# Calculated distance to the site's neighbours and change in volume per atom of point defects in crystals that contain indium

The table lists 11 point defects in crystals that contain indium with their distance to the site's neighbours and change in volume per atom. All values were calculated with SevenNet-0 in SevenNet.

```
crystal      crystal structure                      defect  mean distance to neighbours (Å)  change in volume (%)
InCuO2                    R-3m  Al-doped, cell of 28 atoms                             1.96                  −4.1
Al2InP3                  I-4m2  Ge-doped, cell of 30 atoms                             2.42                  −1.3
LuInCu2                Heusler  Al-doped, cell of 32 atoms                             2.71                  −1.2
InSb                  wurtzite                    12.5% Cd                             2.85                  −0.8
GaIn2As3                  P3m1  Si-doped, cell of 36 atoms                             2.48                  −0.2
Al2In3As5                 Imm2  Sn-doped, cell of 30 atoms                             2.69                   0.3
InAgSe2                   P3m1  Cl-doped, cell of 36 atoms                             2.82                   0.7
Al4In3As3P4                R3m  Te-doped, cell of 42 atoms                             2.71                   0.9
AlInCu2O4                 C2/m                      25% Pd                             1.97                   1.1
In4AsP3                    R3m  Sb-doped, cell of 32 atoms                             2.79                   1.5
InN                   wurtzite   S-doped, cell of 36 atoms                             2.52                   2.8
```

In this table, the distance to the site's neighbours and the change in volume per atom show no clear relation. The change in volume per atom is largest for S-doped InN (2.8 %) and smallest for Al-doped InCuO2 (−4.1 %).